Here we list 14 crystals that contain strontium together with their density and mean nearest-neighbour distance. The values are results of MACE-MPA-0 calculations that we run in MACE. We take the mean atomic mass from the formula, not from the calculations.

<table>
<tr><th>crystal</th><th>mean atomic mass (u)</th><th>density (g/cm³)</th><th>mean nearest-neighbour distance (Å)</th></tr>
<tr><td>SrIrPb2O6 (Fm-3m)</td><td>79.02</td><td>8.290</td><td>2.19</td></tr>
<tr><td>SrPd2Sb2 (I4/mmm)</td><td>108.80</td><td>7.443</td><td>2.87</td></tr>
<tr><td>Sr2Hf7O16 (R-3)</td><td>67.23</td><td>8.793</td><td>2.12</td></tr>
<tr><td>BaSrPtO4 (I4mm)</td><td>69.15</td><td>7.451</td><td>2.20</td></tr>
<tr><td>SrCaRu2O6 (P4_2/mcm)</td><td>42.58</td><td>5.789</td><td>2.10</td></tr>
<tr><td>Sr2TaFeO6 (P4/mmm)</td><td>50.80</td><td>6.425</td><td>2.13</td></tr>
<tr><td>SrPtAs (P6_3/mmc)</td><td>119.21</td><td>8.255</td><td>2.78</td></tr>
<tr><td>Sr2NbGaO6 (P4/mmm)</td><td>43.39</td><td>5.536</td><td>2.13</td></tr>
<tr><td>Sr2FeSnO6 (P4/mmm)</td><td>44.58</td><td>5.712</td><td>2.13</td></tr>
<tr><td>SrGa4 (I4/mmm)</td><td>73.30</td><td>5.581</td><td>2.77</td></tr>
<tr><td>Sr2NbAlO6 (I4/m)</td><td>39.11</td><td>5.323</td><td>2.09</td></tr>
<tr><td>BaSrPt2Sb6 (Amm2)</td><td>134.57</td><td>7.901</td><td>2.86</td></tr>
<tr><td>SrLi2TaNbO7 (I4mm)</td><td>40.61</td><td>5.432</td><td>2.05</td></tr>
<tr><td>CsSrI3 (Cm)</td><td>120.25</td><td>3.644</td><td>3.42</td></tr>
</table>

- The table places CsSrI3 at one end of the mean nearest-neighbour distance range, with 3.42 Å, and SrLi2TaNbO7 at the other, with 2.05 Å.
- The table shows a tendency for mean atomic mass and mean nearest-neighbour distance to rise together.
- One departure is seen for Sr2Hf7O16, whose mean atomic mass of 67.23 u is higher than the 43.39 u of Sr2NbGaO6, while its mean nearest-neighbour distance of 2.12 Å is smaller than the 2.13 Å of Sr2NbGaO6.
- SrPtAs and CsSrI3 show that a similar mean atomic mass (119.21 u and 120.25 u) can go with clearly different mean nearest-neighbour distances (2.78 Å and 3.42 Å).